None of the numbers below were measured. The density and volume per atom of these 9 crystals that contain tellurium were calculated with BLYP+D3(BJ) in VASP. The average atomic mass comes from the chemical formula rather than from the calculations.

```
crystal	mean atomic mass (u)	density (g/cm³)	volume per atom (Å³)
NdTe (zinc blende)	136	4.85	46.56
HgTe (zinc blende)	164	7.65	35.64
BiTe (rock salt)	168	8.36	33.41
MgTe (wurtzite)	76	3.92	32.18
HgTe (Cmcm)	164	9.47	28.77
HgTe (rock salt)	164	9.65	28.24
TiTe2 (CdI2 type)	101	6.58	25.50
Cu2Te (P6/mmm)	85	7.07	19.93
TaTe (CsCl type)	154	13.21	19.40
```

TaTe has the highest density in the table, at 13.21 g/cm³, and MgTe the lowest, at 3.92 g/cm³. Crystals with a higher density tend to have a higher mean atomic mass as well, though not in every case.

TaTe and BiTe go against this trend. TaTe has the higher density (13.21 g/cm³ against 8.36 g/cm³), yet its mean atomic mass is lower, at 154 u against 168 u. Why is BiTe less dense than TaTe when its atoms are heavier? The larger volume per atom, 33.41 Å³ against 19.40 Å³, explains it. Density is simply mean atomic mass divided by volume per atom, and here the volume wins.